Computed values for crystals of three elements: volume per atom and density

We look at 12 crystals of three elements in this table. The columns hold the volume per atom and density. Every value was calculated with UPET using PET-OMat-S.

| crystal | structure | volume per atom (Å³) | density (g/cm³) |
|---|---|---|---|
| YH3O3 | P6_3/m | 8.8 | 3.77 |
| HfTa5N6 | P-6m2 | 10.9 | 14.85 |
| ZrNb2N3 | Immm | 11.4 | 7.72 |
| Hf4CN3 | I4/mmm | 11.9 | 13.40 |
| CoIrSi2 | P2_1 | 12.3 | 10.36 |
| CdHgO2 | P4/mmm | 14.4 | 9.96 |
| PdRuGe | P4/nmm | 15.5 | 9.97 |
| Ti2N2O | Cmc2_1 | 16.6 | 2.80 |
| ScTi2V | Pmm2 | 17.8 | 4.46 |
| LiAuIr | Imma | 17.9 | 12.25 |
| Y5Ni2Bi | I4/mcm | 25.2 | 6.36 |
| Pb5Te3Se2 | R-3m | 33.2 | 7.89 |

Now compare density and volume per atom. In this table there is no clear relation between them. Remember the rule. Take the mean atomic mass in u and divide it by the volume per atom in Å³. Multiplying by 1.6605 gives the density in g/cm³. For Pb5Te3Se2 the volume per atom is 33.2 Å³. No crystal in the table goes above that. For YH3O3 it is 8.8 Å³, and none goes below.